# Calculated bulk modulus, longitudinal speed of sound, elastic constant C44 and elastic constant C13 for crystals that contain indium

The table below lists the bulk modulus, longitudinal speed of sound, elastic constant C44 and elastic constant C13 of 14 crystals that contain indium, calculated with PBEsol in VASP.

```
crystal            bulk modulus (GPa)  longitudinal speed of sound (km/s)  C44 (GPa)  C13 (GPa)
ScAl2InN4 (P4mm)                  207                                 8.5     161.99        136
YScIn2N4 (P4mm)                   179                                 6.9     119.83        126
InB3P4 (I-42m)                    128                                 8.0     110.58         80
InCuPt2 (P4/mmm)                  198                                 4.3      83.42        167
ScInO3 (R32)                      176                                 6.9      69.72        121
AlIn2As2P (I-4m2)                  65                                 4.8      42.70         50
AgInTe2 (R-3m)                     62                                 3.5      32.05         50
In4Sb3P (P-4m2)                    47                                 3.7      29.27         37
In4NiAg (P4/mmm)                   75                                 3.7      28.75         60
Sc2GaInS6 (R3)                     85                                 5.7      27.19         61
Ga2In2SbAs3 (R3m)                  57                                 4.2      25.93         31
GaInAs2 (P3m1)                     60                                 4.3      25.91         31
In2Au (CdI2 type)                  53                                 2.6      20.43         58
In2SbAs (P3m1)                     48                                 3.7      18.03         26
```

Of all entries, ScAl2InN4 had the highest longitudinal speed of sound (8.5 km/s) and In2Au the lowest (2.6 km/s). In most cases, the crystals with the higher longitudinal speed of sound also showed the higher bulk modulus. Against the tendency, InB3P4 shows a higher longitudinal speed of sound than InCuPt2 (8.0 km/s vs. 4.3 km/s), while its bulk modulus is lower (128 GPa vs. 198 GPa). The tendency likewise did not hold for GaInAs2 and In4NiAg. The longitudinal speed of sound of GaInAs2 was higher at 4.3 km/s, compared with 3.7 km/s for In4NiAg, while its bulk modulus was lower, at 60 GPa compared with 75 GPa. The mean longitudinal speed of sound was 7.0 km/s among the 4 crystals that contain scandium and 4.3 km/s among the rest.